We consider here 9 crystals of space group R-3m, whose mean nearest-neighbour distance and maximum zone-centre phonon frequency without LO shift were computed with PET-OMat-S in UPET and are listed in the table that follows.

| crystal | mean nearest-neighbour distance (Å) | max. phonon at Γ, no LO shift (cm⁻¹) |
|---|---|---|
| ZnCd3Se4 | 2.81 | 159 |
| MgTi | 2.92 | 250 |
| MnFe3 | 2.44 | 323 |
| Ta7Ni6 | 2.57 | 336 |
| CdFe2Co4Si | 2.39 | 373 |
| Li4PCl | 2.45 | 474 |
| Li4TaIr3O8 | 2.10 | 494 |
| K4MnPtF12 | 2.14 | 632 |
| Sr3Mn2O8 | 1.89 | 843 |

On the whole, crystals with a larger mean nearest-neighbour distance have a lower maximum zone-centre phonon frequency without LO shift, though the tendency is not without exceptions. The tendency does not hold for MgTi and ZnCd3Se4. Although the mean nearest-neighbour distance of MgTi is larger (2.92 Å as against 2.81 Å), its maximum zone-centre phonon frequency without LO shift of 250 cm⁻¹ is higher than the 159 cm⁻¹ of ZnCd3Se4. At 843 cm⁻¹, the maximum zone-centre phonon frequency without LO shift of Sr3Mn2O8 is the highest in the table, whereas that of ZnCd3Se4, at 159 cm⁻¹, is the lowest.